Table of volume per atom and density for crystals of space group P-3m1 that contain platinum

For 8 crystals of space group P-3m1 that contain platinum, the table gives the volume per atom and density as calculated with PBE in the unnamed plane-wave code. We take the mean atomic mass from the formula, not from the calculations. Volumes from PBE tend to come out slightly larger than measured ones, which makes the densities slightly too low.

```
crystal  volume per atom (Å³)  mean atomic mass (u)  density (g/cm³)
Pt2C3                   10.88                  85.2            13.01
Nb2PtB4                 10.93                  60.6             9.20
Ni2Pt                   12.84                 104.2            13.47
FePt2                   14.53                 148.7            16.99
PtIr4                   14.75                 192.8            21.70
Pt3Ir4                  15.02                 193.4            21.39
YPt4                    17.31                 173.8            16.68
Pd3PtS8                 23.48                  64.2             4.54
```

Crystals with a higher mean atomic mass mostly have a higher density as well. Compare Pt3Ir4 with PtIr4: Pt3Ir4 has the higher mean atomic mass, 193.4 u against 192.8 u, while its density of 21.39 g/cm³ is lower than the 21.70 g/cm³ of PtIr4. Density equals the mean atomic mass divided by the volume per atom. With mass in u and volume in Å³, multiplying by 1.6605 gives g/cm³. At the top of the range for density stands PtIr4 with 21.70 g/cm³. At the bottom stands Pd3PtS8 with 4.54 g/cm³.